# Crystals of space group Pm that contain tin and their Poisson's ratio, Debye temperature and shear modulus

We ran SevenNet-0 calculations in SevenNet for 11 crystals of space group Pm that contain tin. The table shows the resulting Poisson's ratio, Debye temperature and shear modulus.

```
crystal        Poisson's ratio  elastic Debye temperature (K)  shear modulus (GPa)
Cu3Ag9Sn4               0.4316                         143.09                 11.5
CuAgPdSn                0.4214                         175.47                 17.3
Zn3AlAg3Sn              0.4211                         154.49                 11.0
Cu5PdSn2                0.4207                         201.42                 19.9
Ag2PdSn                 0.4147                         152.27                 14.1
NiCu4AgSn2              0.4085                         217.02                 22.9
Zn2CdSnO4               0.3679                         254.73                 21.0
Si3Ge8Sn6C3             0.3548                         223.78                 18.7
Si2Ge3SnN8              0.3228                         535.63                 66.3
Zr2Sn2Te3SeS4           0.3116                         153.74                  9.8
Si7SnC8                 0.2639                         803.54                112.3
```

Crystals with a higher shear modulus tend to have a higher Debye temperature as well. Not all crystals follow it. Cu3Ag9Sn4 has a higher shear modulus than Zr2Sn2Te3SeS4, 11.5 GPa versus 9.8 GPa. Its Debye temperature, however, is lower: 143.09 K versus 153.74 K. Split the table into two groups. The 3 crystals that contain silicon have a mean shear modulus of 65.8 GPa. The rest have a mean of 15.9 GPa.